The table lists volume per atom and density for 13 crystals that contain zinc, calculated with PBE in the unnamed plane-wave code. Mean atomic mass: from the formula, not from the calculations.

```
crystal,structure,mean atomic mass (u),volume per atom (Å³),density (g/cm³)
Zn2Si2N,Cmmm,40,15.53,4.297
Zn2S,P-4m2,54,19.09,4.721
Zn4SeO3,P6/mmm,49,18.25,4.419
ZnCd3O4,P-4m2,58,15.62,6.200
ZnBe3Se4,Pm-3m,51,16.54,5.125
Zn3Se2S,P6_3mc,64,22.40,4.771
ZnBe2O3,Cmmm,22,14.00,2.597
ZnCd3Se2S2,Pmn2_1,78,26.19,4.951
Zn3S4,Cmmm,46,23.50,3.274
ZnHgO2,P4/mmm,74,13.28,9.315
Zn3PbO,Pm-3m,84,17.24,8.078
Zn2BF,P6/mmm,40,13.98,4.767
ZnS,WC type,49,17.36,4.659
```

In most cases, the higher the mean atomic mass, the higher the density. One exception: Zn4SeO3, with mean atomic mass 49 u, has a density of 4.419 g/cm³, while Zn2BF, with mean atomic mass 40 u, has 4.767 g/cm³. So Zn4SeO3 has the higher mean atomic mass but its density is lower. Larger volume per atom makes Zn4SeO3 less dense than Zn2BF: 18.25 Å³ against 13.98 Å³. This outweighs the heavier atoms of Zn4SeO3, since density is mean atomic mass over volume per atom.

PBE usually overestimates volumes slightly. Densities are therefore slightly underestimated.